# Surface energy and mean nearest-neighbour distance of films with (11-20) faces

The surface energy and mean nearest-neighbour distance shown below for 14 films with (11-20) faces were calculated with PET-OMat-S, with every run done in UPET 0.3.1.

| crystal | crystal structure | film | surface energy (J/m²) | mean nearest-neighbour distance (Å) |
|---|---|---|---|---|
| IrRu(11-20) | WC type | 8.1 Å | 3.1 | 2.597 |
| ZrHf3N4(11-20) | R-3m | 4.8 Å | 2.4 | 2.200 |
| Al3Ni2(11-20) | P-3m1 | 8.0 Å | 1.6 | 2.420 |
| Al4GaSb2As3(11-20) | R3m | 4.2 Å | 0.5 | 2.471 |
| GaBN2(11-20) | P3m1 | 4.3 Å | 0.9 | 1.590 |
| Ge7C(11-20) | P3m1 | 3.8 Å | 0.5 | 2.255 |
| CoAg2Sn2(11-20) | P-6m2 | 6.6 Å | 0.8 | 2.670 |
| ZnSnN2(11-20) | R3m | 6.8 Å | 1.2 | 1.999 |
| NiPd(11-20) | R-3m | 4.0 Å | 1.7 | 2.495 |
| SiGe2Pb(11-20) | R3m | 6.3 Å | 0.4 | 2.489 |
| ZnAl3C3(11-20) | R3m | 6.8 Å | 1.7 | 1.959 |
| ZnNiSn2(11-20) | P-3m1 | 4.2 Å | 0.7 | 2.522 |
| MnCoGe(11-20) | P6_3/mmc | 4.0 Å | 1.5 | 2.479 |
| AgAu(11-20) | R-3m | 4.4 Å | 0.9 | 2.849 |

The surface energy and the mean nearest-neighbour distance appear to vary independently here. The largest mean nearest-neighbour distance in the table, 2.849 Å, is found for AgAu(11-20). At the other end, GaBN2(11-20) has the smallest mean nearest-neighbour distance, 1.590 Å.